## Computed values of band gaps for crystals of four elements

We start with 12 crystals of four elements. Their band gaps were calculated with HSE06@PBE in GPAW 26.7.0, and the table shows the results. Before these calculations, the structures had been relaxed with another method, PBEsol. The mean atomic mass was not obtained from the calculations but simply worked out from each formula. These results do not show that every crystal listed can be made. Some of them have so far existed only on paper.

| crystal | structure | mean atomic mass (u) | band gap (eV) |
|---|---|---|---|
| Ba4Mg2P3Cl3 | C2/m | 66 | 0.7 |
| AlIn2Sb2P | I-4m2 | 89 | 0.8 |
| Al2InP2N | I-4m2 | 41 | 1.2 |
| AlB2AsP2 | I-4m2 | 31 | 1.3 |
| Cd3PbTe2Se2 | Cm | 120 | 1.4 |
| K2LaLuTe4 | C2/m | 113 | 2.0 |
| K2GaAgCl6 | Fm-3m | 47 | 2.0 |
| Cs2AgBiCl6 | Fm-3m | 80 | 2.8 |
| Al2Ga2InN5 | Cm | 38 | 2.9 |
| Zr2SnPbO6 | R3m | 60 | 3.7 |
| LaNbPb2O6 | Amm2 | 74 | 3.9 |
| ZrHf2Si3O12 | P1 | 40 | 6.5 |

If you compare the band gap with the mean atomic mass crystal by crystal, no clear trend appears. The band gap ranges from 0.7 eV for Ba4Mg2P3Cl3 up to 6.5 eV for ZrHf2Si3O12. If we separate out the 3 crystals that contain oxygen, their band gap averages 4.7 eV, against 1.7 eV for the others.